This page collects calculated minimum direct gap and ionisation energy for 10 sheets that contain bismuth. The calculations used LDA in PySCF 2.15.1. The crystal structures were relaxed beforehand with PBE+D3(BJ).

| crystal | form | minimum direct gap (eV) | ionisation energy (eV) |
|---|---|---|---|
| Bi2Te3 | 2 layers | 0.580 | 5.24 |
| BiSb3Te4Se2 | single layer | 1.000 | 5.24 |
| Bi2Te2Se | 2 layers | 0.574 | 5.29 |
| Bi2Sb2Te5Se | single layer | 1.033 | 5.34 |
| BiSbTe2Se | single layer | 1.062 | 5.37 |
| BiSbTeSe2 | turned 180°, Se over Te | 0.608 | 5.47 |
| Bi4Te4SeS | single layer | 1.230 | 5.61 |
| BiSbSe3 | turned 180°, Se over Se | 0.617 | 5.62 |
| Bi2S3 | single layer | 1.403 | 6.25 |
| BiI3 | single layer | 2.514 | 6.76 |

Of all entries, BiI3 has the largest minimum direct gap, 2.514 eV. Bi2Te2Se has the smallest one, 0.574 eV. Where the ionisation energy is higher, the minimum direct gap is usually larger too. Compare BiSbSe3 (ionisation energy 5.62 eV, minimum direct gap 0.617 eV) with BiSbTe2Se (ionisation energy 5.37 eV, minimum direct gap 1.062 eV). Here the crystal with the higher ionisation energy has the smaller minimum direct gap. Another exception is BiSbTeSe2 compared with BiSb3Te4Se2. The higher ionisation energy belongs to BiSbTeSe2, with 5.47 eV versus 5.24 eV for BiSb3Te4Se2. The minimum direct gap of BiSbTeSe2 is still smaller, at 0.608 eV versus 1.000 eV for BiSb3Te4Se2.